Results for crystals of space group F-43m: band gaps

Using GPAW 26.7.0 at the MS2 level, we calculated the band gaps of 6 crystals of space group F-43m. The results are tabulated below. All structures were first relaxed with r2SCAN and then used unchanged in the calculations. The mean atomic mass is derived from the formula alone and is included for reference.

```
crystal	mean atomic mass (u)	band gap (eV)
RbKWCl6	58	0.00
ZrCuHg2	139	0.00
TiNbCo4	63	0.00
ZnIn4CdO8	55	1.27
NaHfNbPbO6	60	2.90
SrCaZrSnO6	43	4.35
```

There is a broad tendency for a higher mean atomic mass to go with a smaller band gap. NaHfNbPbO6 and RbKWCl6 go against this tendency. NaHfNbPbO6 has the higher mean atomic mass (60 u against 58 u), yet its band gap is larger (2.90 eV against 0.00 eV). The mean band gap is 2.84 eV among the 3 crystals that contain oxygen and 0.00 eV among the rest. Whether each of these crystals can be made is not something this type of calculation can establish, and some exist only on paper.